Here are 8 crystals of space group R3m with their elastic constant C33, Young's modulus, elastic constant C12 and elastic constant C11. The values were calculated with PBEsol, using VASP.

<table>
<tr><th>crystal</th><th>C33 (GPa)</th><th>Young's modulus (GPa)</th><th>C12 (GPa)</th><th>C11 (GPa)</th></tr>
<tr><td>MgSnSeS</td><td>96.97</td><td>80.32</td><td>40.9</td><td>101.31</td></tr>
<tr><td>ZrNbC</td><td>275.59</td><td>119.04</td><td>115.7</td><td>303.34</td></tr>
<tr><td>Zn3CdO4</td><td>227.82</td><td>77.09</td><td>103.1</td><td>175.75</td></tr>
<tr><td>Ge4Te3S</td><td>52.58</td><td>71.23</td><td>22.4</td><td>92.38</td></tr>
<tr><td>Zn3CdSe2S2</td><td>120.76</td><td>68.53</td><td>48.1</td><td>106.53</td></tr>
<tr><td>HgZnTe2</td><td>79.79</td><td>46.73</td><td>32.4</td><td>71.14</td></tr>
<tr><td>BeCd3SeS3</td><td>109.71</td><td>61.77</td><td>48.8</td><td>100.42</td></tr>
<tr><td>Ga4In3P7</td><td>153.14</td><td>104.76</td><td>45.4</td><td>134.37</td></tr>
</table>

On the whole, the elastic constant C11 goes up with the Young's modulus: where the Young's modulus is higher, the elastic constant C11 is mostly higher too. The tendency does not hold for MgSnSeS and Zn3CdO4. Although MgSnSeS has a higher Young's modulus (80.32 GPa against 77.09 GPa), its elastic constant C11 (101.31 GPa) is lower than that of Zn3CdO4 (175.75 GPa). The 3 crystals that contain zinc have a mean Young's modulus of 64.12 GPa, the others one of 87.42 GPa. Calculations of this sort don't establish that each crystal can be made, and some of them exist only on paper.